For 10 crystals of space group Imm2 that contain phosphorus, we calculated the longitudinal speed of sound, formation energy and mean nearest-neighbour distance with MACE-MPA-0 as implemented in MACE. The calculations say nothing about whether each of these crystals can be made. Several exist only on paper.

| crystal | longitudinal speed of sound (km/s) | formation energy (eV/atom) | mean nearest-neighbour distance (Å) |
|---|---|---|---|
| GaIn2As2P | 4.345 | -0.2742 | 2.51 |
| In4BAsP4 | 4.711 | -0.0270 | 2.46 |
| GaIn2AsP2 | 4.739 | -0.2901 | 2.48 |
| Ga3As2P | 5.145 | -0.3839 | 2.42 |
| Ga3AsP2 | 5.532 | -0.4099 | 2.40 |
| Ta3As2P | 5.553 | -0.6195 | 2.55 |
| Ga7AsP6 | 5.691 | -0.4211 | 2.39 |
| Al3Ga2AsP4 | 6.656 | -0.5213 | 2.39 |
| Al3AsP2 | 7.314 | -0.5848 | 2.39 |
| TiNbP2 | 7.509 | -1.0556 | 2.49 |

The longitudinal speed of sound is highest for TiNbP2 and lowest for GaIn2As2P. The longitudinal speed of sound mostly decreases as the formation energy increases, so a higher formation energy usually means a lower longitudinal speed of sound. The tendency does not hold for Al3Ga2AsP4 and Ta3As2P. Although Al3Ga2AsP4 has a higher formation energy, -0.5213 eV/atom compared with -0.6195 eV/atom, its longitudinal speed of sound of 6.656 km/s is higher than the 5.553 km/s of Ta3As2P. For the 3 crystals that contain indium, the mean longitudinal speed of sound is 4.598 km/s. The remaining crystals average 6.200 km/s.